## Calculated change in volume per atom and distance to the site's neighbours of indium-doped crystals

Using GFN1-xTB in tblite, I worked out the change in volume per atom and distance to the site's neighbours for 15 indium-doped crystals, and these calculated values make up the table below.

```
crystal     crystal structure                      defect  change in volume (%)  mean distance to neighbours (Å)
TiS2                 I4_1/amd  In-doped, cell of 24 atoms                −7.922                           2.5507
Si3Ge2SnC2               P3m1  In-doped, cell of 32 atoms                −1.123                           2.2402
Ge3Sn                   P-3m1  In-doped, cell of 32 atoms                −1.116                           2.6857
Ge5Sn3                   P3m1  In-doped, cell of 32 atoms                −0.663                           2.6678
GaAs                     Pa-3  In-doped, cell of 32 atoms                −0.613                           2.6917
CdPb3Te4                 R-3m  In-doped, cell of 32 atoms                −0.414                           3.1396
AlGa2As3               P6_3mc  In-doped, cell of 36 atoms                 0.029                           2.6544
GaAlAs2                    Cm  In-doped, cell of 32 atoms                 0.115                           2.6674
Al5GaAs6                 P3m1  In-doped, cell of 48 atoms                 0.281                           2.6341
GaAlP2                   P3m1  In-doped, cell of 36 atoms                 0.671                           2.6156
SiGe                       Cm  In-doped, cell of 30 atoms                 0.686                           2.6822
Al2AsP                   P3m1  In-doped, cell of 36 atoms                 1.165                           2.6604
AlAs              zinc blende  In-doped, cell of 32 atoms                 1.186                           2.6717
Si2GeN4                    Pm  In-doped, cell of 28 atoms                 3.240                           2.1000
BP                zinc blende  In-doped, cell of 54 atoms                 3.968                           2.3825
```

The change in volume per atom ranges from −7.922 % for In-doped TiS2 up to 3.968 % for In-doped BP. Knowing the change in volume per atom of a crystal in this table does not say much about its distance to the site's neighbours. Averaged over the 3 crystals that contain phosphorus, the change in volume per atom is 1.935 %, compared with −0.526 % for the rest.